### Table of maximum shift of a host atom and maximum gap near the Fermi level for point defects in crystals that contain oxygen

Maximum shift of a host atom and maximum gap near the Fermi level, calculated with PBE in the unnamed code, for 10 point defects in crystals that contain oxygen. Values are below.

```
crystal     crystal structure                                      defect  max. shift of a host atom (Å)  max. gap near the Fermi level (eV)
Li2ZnSeO               P4/mmm         Zn-on-Li antisite, cell of 40 atoms                            0.1                                0.27
MgZn3Cd2O6                 C2           Cd interstitial, cell of 37 atoms                            2.0                                0.29
ZrTiPb2O6                I4mm  O vacancy (next to 1 Zr), cell of 29 atoms                            0.1                                1.14
InBO3                    R-3c                 B vacancy, cell of 39 atoms                            0.0                                1.57
SnSiO4                P-42_1m         Sn-on-Si antisite, cell of 24 atoms                            0.2                                2.01
SrTiO3       cubic perovskite                 O vacancy, cell of 39 atoms                            0.1                                2.07
HfO2                   P2_1/c   O vacancy (4-fold site), cell of 23 atoms                            0.1                                2.13
Na2TaNbO6                  R3  Na vacancy (site 2 of 2), cell of 39 atoms                            0.1                                2.60
Al2O3                    C2/m   O vacancy (site 2 of 3), cell of 29 atoms                            0.1                                3.53
SiO2                   P6_322                Si vacancy, cell of 35 atoms                            0.2                                4.42
```

For maximum gap near the Fermi level, the Si vacancy in SiO2 is at the top with 4.42 eV and the Zn-on-Li antisite in Li2ZnSeO at the bottom with 0.27 eV. Checked maximum gap near the Fermi level against maximum shift of a host atom. No clear relation in this set.